Crystals that contain copper: net spin moment per atom, mean nearest-neighbour distance, formation energy and density of states near the Fermi level

This table gives calculated values of the net spin moment per atom, mean nearest-neighbour distance, formation energy and density of states near the Fermi level for 9 crystals that contain copper, with every calculation done in VASP at the AM05 level.

| crystal | structure | net moment per atom (μB) | mean nearest-neighbour distance (Å) | formation energy (eV/atom) | DOS within 0.2 eV of the Fermi level (states/eV per atom) |
|---|---|---|---|---|---|
| K2FeCuH6 | P4/mmm | 0.17 | 1.85 | 0.07 | 0.4 |
| CoNi2Cu | F-43m | 0.64 | 2.40 | 0.15 | 1.1 |
| NiCu | CsCl type | 0.12 | 2.41 | 0.08 | 1.6 |
| Ni3Cu | Pmmm | 0.36 | 2.44 | 0.03 | 1.4 |
| NiCu | P2/m | 0.16 | 2.46 | 0.02 | 1.0 |
| NiCu | R-3m | 0.08 | 2.47 | 0.01 | 0.9 |
| CoCu3 | R-3m | 0.36 | 2.49 | 0.08 | 0.7 |
| CoNiCu3Pt | P4mm | 0.35 | 2.49 | 0.08 | 1.1 |
| Ti3Cu4 | I4/mmm | 0.04 | 2.56 | -0.13 | 0.6 |

Crystals with a larger net spin moment per atom tend to have a higher formation energy as well, although this is a general tendency and not a strict rule. When Ni3Cu and NiCu (CsCl type) are compared, the tendency is reversed: Ni3Cu has the larger net spin moment per atom, 0.36 μB against 0.12 μB, yet its formation energy is lower, 0.03 eV/atom against 0.08 eV/atom.

The net spin moment per atom ranges from 0.04 μB for Ti3Cu4, which has the smallest net spin moment per atom, up to 0.64 μB for CoNi2Cu, which has the largest net spin moment per atom. A mean net spin moment per atom of 0.45 μB is found for the 3 crystals that contain cobalt, against 0.15 μB for all the others.